## Results for films that contain indium: minimum direct gap and electron affinity

Quantum ESPRESSO was used to calculate minimum direct gap and electron affinity at the PBE level for 16 films that contain indium, and the table reports the values obtained.

```json
[
  {"crystal": "Sc3AlInN5(010)", "crystal structure": "Imm2", "film": "4.5 Å", "minimum direct gap (eV)": 1.40, "electron affinity (eV)": 2.507},
  {"crystal": "YSc2InN4(100)", "crystal structure": "I-4m2", "film": "4.7 Å", "minimum direct gap (eV)": 0.89, "electron affinity (eV)": 2.690},
  {"crystal": "Sc5InN6(010)", "crystal structure": "C2/m", "film": "9.7 Å", "minimum direct gap (eV)": 0.97, "electron affinity (eV)": 2.890},
  {"crystal": "AlIn4As5(11-20)", "crystal structure": "R3m", "film": "4.3 Å", "minimum direct gap (eV)": 1.66, "electron affinity (eV)": 3.605},
  {"crystal": "In2SbP(110)", "crystal structure": "–", "film": "8 Å, Sb at the surface", "minimum direct gap (eV)": 0.63, "electron affinity (eV)": 3.650},
  {"crystal": "GaInP2(11-20)", "crystal structure": "P3m1", "film": "4.0 Å", "minimum direct gap (eV)": 2.00, "electron affinity (eV)": 3.734},
  {"crystal": "GaInSbAs(11-20)", "crystal structure": "P3m1", "film": "8.7 Å", "minimum direct gap (eV)": 0.96, "electron affinity (eV)": 3.929},
  {"crystal": "Al3In2N5(11-20)", "crystal structure": "–", "film": "8 Å, In at the surface", "minimum direct gap (eV)": 1.11, "electron affinity (eV)": 3.953},
  {"crystal": "In5Sb4As(100)", "crystal structure": "I-4m2", "film": "4.7 Å", "minimum direct gap (eV)": 0.81, "electron affinity (eV)": 4.006},
  {"crystal": "AlInSbAs(110)", "crystal structure": "P222_1", "film": "13.1 Å", "minimum direct gap (eV)": 0.83, "electron affinity (eV)": 4.029},
  {"crystal": "In3SbP2(100)", "crystal structure": "I-4m2", "film": "6.6 Å", "minimum direct gap (eV)": 0.62, "electron affinity (eV)": 4.444},
  {"crystal": "GaIn5As6(010)", "crystal structure": "Cm", "film": "19.4 Å", "minimum direct gap (eV)": 0.26, "electron affinity (eV)": 4.527},
  {"crystal": "InSbTe3(010)", "crystal structure": "Cc", "film": "16.3 Å", "minimum direct gap (eV)": 0.81, "electron affinity (eV)": 4.585},
  {"crystal": "AlGa3InAs5(010)", "crystal structure": "Cm", "film": "6.2 Å", "minimum direct gap (eV)": 0.68, "electron affinity (eV)": 4.626},
  {"crystal": "Ga2In2AsPN2(11-20)", "crystal structure": "–", "film": "8 Å, P at the surface", "minimum direct gap (eV)": 0.60, "electron affinity (eV)": 4.648},
  {"crystal": "GaIn2N3(100)", "crystal structure": "Cmc2_1", "film": "5.2 Å", "minimum direct gap (eV)": 0.23, "electron affinity (eV)": 4.670}
]
```

On the whole, minimum direct gap decreases as electron affinity increases. Entries with a larger electron affinity mostly show a smaller minimum direct gap. Compare GaInP2(11-20) (electron affinity 3.734 eV, minimum direct gap 2.00 eV) with YSc2InN4(100) (electron affinity 2.690 eV, minimum direct gap 0.89 eV). Here the crystal with the larger electron affinity has the larger minimum direct gap. AlIn4As5(11-20) and In2SbP(110) have nearly the same electron affinity (3.605 eV and 3.650 eV) but clearly different minimum direct gaps (1.66 eV and 0.63 eV).